Below are 11 point defects in crystals that contain silicon. For each, the defect formation energy, maximum shift of a host atom and outward shift of the neighbours were calculated. The calculations used PET-OMAD-S in UPET.

```
crystal    crystal structure                                                             defect  defect formation energy (eV)  max. shift of a host atom (Å)  mean outward shift of neighbours (Å)
SiGe4Sn3                P3m1                         Ge vacancy (site 2 of 4), cell of 31 atoms                          1.81                            1.9                                -0.506
Si3Ge4Sn               P-43m                                       Ge vacancy, cell of 31 atoms                          1.78                            1.4                                -0.436
Si2GeC                  P3m1                   Ge-on-C antisite (site 2 of 2), cell of 32 atoms                          0.58                            0.6                                 0.283
Si5Ge2C                  I-4                                 Ge-on-C antisite, cell of 32 atoms                          0.51                            0.4                                 0.359
SiC                      R3m                         Si vacancy (site 5 of 5), cell of 39 atoms                          6.96                            0.3                                 0.203
SiSn                    Imm2                  Si-on-Sn antisite (site 2 of 3), cell of 30 atoms                          0.19                            0.2                                -0.190
TiSiC2                P6_3mc                C vacancy (next to 3 Si and 1 Ti), cell of 31 atoms                          1.04                            0.2                                 0.043
Si3Ge4Sn3                 Cm  Sn-on-Ge antisite (next to 2 Ge, 1 Si and 1 Sn), cell of 30 atoms                          0.12                            0.2                                 0.129
Si7C                   P-43m                                        C vacancy, cell of 31 atoms                          2.88                            0.2                                -0.158
Si5GeN8                  I-4                  Ge-on-Si antisite (site 1 of 2), cell of 56 atoms                          2.45                            0.1                                 0.083
CaSi2              CdI2 type                                       Ca vacancy, cell of 26 atoms                          2.28                            0.0                                -0.018
```

The defect formation energy and the maximum shift of a host atom are not clearly related here. Of the crystals listed, 4 contain tin. Their maximum shift of a host atom averages 0.9 Å, against 0.3 Å for the others.